# Young's modulus and transverse speed of sound in a set of crystals of space group P-43m

Using UPET with PET-OMat-S, the Young's modulus and transverse speed of sound of 14 crystals of space group P-43m were calculated, and they are listed in the following table.

```json
[
  {"crystal": "Na3CaYTe4", "Young's modulus (GPa)": 17, "transverse speed of sound (km/s)": 1.4},
  {"crystal": "Cd4TeSe3", "Young's modulus (GPa)": 40, "transverse speed of sound (km/s)": 1.7},
  {"crystal": "Ti4Pd3PtGe4", "Young's modulus (GPa)": 147, "transverse speed of sound (km/s)": 2.7},
  {"crystal": "GaB3P4", "Young's modulus (GPa)": 233, "transverse speed of sound (km/s)": 5.4},
  {"crystal": "Ti4CoIr3Sb4", "Young's modulus (GPa)": 154, "transverse speed of sound (km/s)": 2.5},
  {"crystal": "Si7Sn", "Young's modulus (GPa)": 125, "transverse speed of sound (km/s)": 4.1},
  {"crystal": "WSi3C4", "Young's modulus (GPa)": 256, "transverse speed of sound (km/s)": 4.1},
  {"crystal": "Co4Mo4SiGe3", "Young's modulus (GPa)": 165, "transverse speed of sound (km/s)": 2.8},
  {"crystal": "TiSi3Ge4", "Young's modulus (GPa)": 65, "transverse speed of sound (km/s)": 2.5},
  {"crystal": "AlB3As4", "Young's modulus (GPa)": 181, "transverse speed of sound (km/s)": 4.1},
  {"crystal": "InB3N4", "Young's modulus (GPa)": 310, "transverse speed of sound (km/s)": 4.8},
  {"crystal": "CdHg3Se4", "Young's modulus (GPa)": 39, "transverse speed of sound (km/s)": 1.4},
  {"crystal": "Mg3Cu3Sb4", "Young's modulus (GPa)": 22, "transverse speed of sound (km/s)": 1.2},
  {"crystal": "SiGe7", "Young's modulus (GPa)": 107, "transverse speed of sound (km/s)": 3.1}
]
```

The Young's modulus of InB3N4, 310 GPa, is the highest value in the table, and that of Na3CaYTe4, 17 GPa, is the lowest. The transverse speed of sound and the Young's modulus tend to rise together: a higher transverse speed of sound usually goes with a higher Young's modulus.

Si7Sn goes against this tendency: its transverse speed of sound is higher than that of Co4Mo4SiGe3 (4.1 km/s against 2.8 km/s), yet its Young's modulus is lower (125 GPa against 165 GPa). Another exception is found for SiGe7. With 3.1 km/s, its transverse speed of sound is higher than the 2.5 km/s of Ti4CoIr3Sb4, but its Young's modulus (107 GPa) is lower than that of Ti4CoIr3Sb4 (154 GPa). For the 3 crystals that contain boron, the mean Young's modulus comes to 241 GPa. The remaining crystals have a mean of 103 GPa.